# Results for crystals of space group R-3m that contain sulfur: mean nearest-neighbour distance and density

Calculations with MACE-MPA-0+D3(BJ), carried out in MACE 0.3.16, provided the mean nearest-neighbour distance and density of the 19 crystals of space group R-3m that contain sulfur given in the table. The column for the mean atomic mass contains no calculated results, since this quantity is determined by the formula.

| crystal | mean nearest-neighbour distance (Å) | mean atomic mass (u) | density (g/cm³) |
|---|---|---|---|
| Cs2MgS2O6 | 1.895 | 40.93 | 4.05 |
| Cs2ZnS2O6 | 1.897 | 44.66 | 4.32 |
| Cs2CdS2O6 | 1.922 | 48.94 | 4.45 |
| Cs2HgS2O6 | 1.930 | 56.96 | 5.06 |
| Rb2CdSeSO6 | 1.954 | 44.58 | 4.35 |
| Cs2CdSeSO6 | 1.985 | 53.20 | 4.75 |
| AlCuS2 | 2.187 | 38.66 | 3.57 |
| ScCuS2 | 2.232 | 43.16 | 3.40 |
| MgS2 | 2.238 | 29.48 | 2.47 |
| SnS2 | 2.575 | 60.94 | 4.56 |
| Sn2SeS3 | 2.596 | 68.76 | 4.86 |
| LiInS2 | 2.624 | 46.47 | 4.26 |
| NaTlS2 | 2.762 | 72.87 | 5.56 |
| NaBiS2 | 2.839 | 74.02 | 5.29 |
| KYS2 | 2.851 | 48.03 | 3.16 |
| KSbS2 | 2.877 | 56.24 | 3.62 |
| Y2Te2S | 2.927 | 93.01 | 5.26 |
| Bi2Te2S | 3.013 | 141.04 | 7.57 |
| La2Te2S | 3.074 | 113.02 | 5.43 |

The mean nearest-neighbour distance is largest for La2Te2S (3.074 Å) and smallest for Cs2MgS2O6 (1.895 Å). Where the mean nearest-neighbour distance is larger, the mean atomic mass is mostly higher too. One deviation from the trend is found when MgS2 is compared with Cs2CdS2O6: with a larger mean nearest-neighbour distance (2.238 Å against 1.922 Å), MgS2 nevertheless has a mean atomic mass that is lower (29.48 u against 48.94 u). The mean nearest-neighbour distance increases steadily in the series Cs2ZnS2O6 1.897 Å, Cs2CdS2O6 1.922 Å, Cs2HgS2O6 1.930 Å, where a single element is replaced by successively heavier members of its group.